I ran LDA calculations in the unnamed plane-wave code for 12 crystals that contain oxygen, and the table below gives the band gaps that came out of them. Unlike the other columns, the mean atomic mass was not calculated but simply taken from the formula.

```json
[
  {"crystal": "SiO2", "structure": "Cmcm", "band gap (eV)": 5.4, "mean atomic mass (u)": 20.0},
  {"crystal": "Ca3V2O8", "structure": "C2/m", "band gap (eV)": 3.5, "mean atomic mass (u)": 26.9},
  {"crystal": "K2CO3", "structure": "P6_3/mmc", "band gap (eV)": 3.4, "mean atomic mass (u)": 23.0},
  {"crystal": "TeO2", "structure": "P4_12_12", "band gap (eV)": 2.9, "mean atomic mass (u)": 53.2},
  {"crystal": "BiVO4", "structure": "I4_1/amd", "band gap (eV)": 2.4, "mean atomic mass (u)": 54.0},
  {"crystal": "Li2O2", "structure": "P6_3/mmc", "band gap (eV)": 2.3, "mean atomic mass (u)": 11.5},
  {"crystal": "TiO2", "structure": "P4_2/mnm", "band gap (eV)": 1.9, "mean atomic mass (u)": 26.6},
  {"crystal": "PbBiBrO2", "structure": "I4mm", "band gap (eV)": 1.6, "mean atomic mass (u)": 105.6},
  {"crystal": "NbON", "structure": "P2_1/c", "band gap (eV)": 1.6, "mean atomic mass (u)": 41.0},
  {"crystal": "WO3", "structure": "P2_1/c", "band gap (eV)": 1.5, "mean atomic mass (u)": 58.0},
  {"crystal": "Cs2O", "structure": "R-3m", "band gap (eV)": 1.3, "mean atomic mass (u)": 93.9},
  {"crystal": "Tl2O", "structure": "R-3m", "band gap (eV)": 0.3, "mean atomic mass (u)": 141.6}
]
```

The band gap ranges from 0.3 eV for Tl2O up to 5.4 eV for SiO2. The band gap and the mean atomic mass broadly run against each other here, so that a larger band gap usually comes with a lower mean atomic mass. Ca3V2O8 and Li2O2 go against the trend. With a band gap of 3.5 eV, Ca3V2O8 lies above Li2O2 at 2.3 eV, while its mean atomic mass is higher, at 26.9 u against 11.5 u. TeO2 is likewise out of line when set next to TiO2. It has the larger band gap of the two (2.9 eV, against 1.9 eV for TiO2), while its mean atomic mass of 53.2 u is higher than the 26.6 u found for TiO2.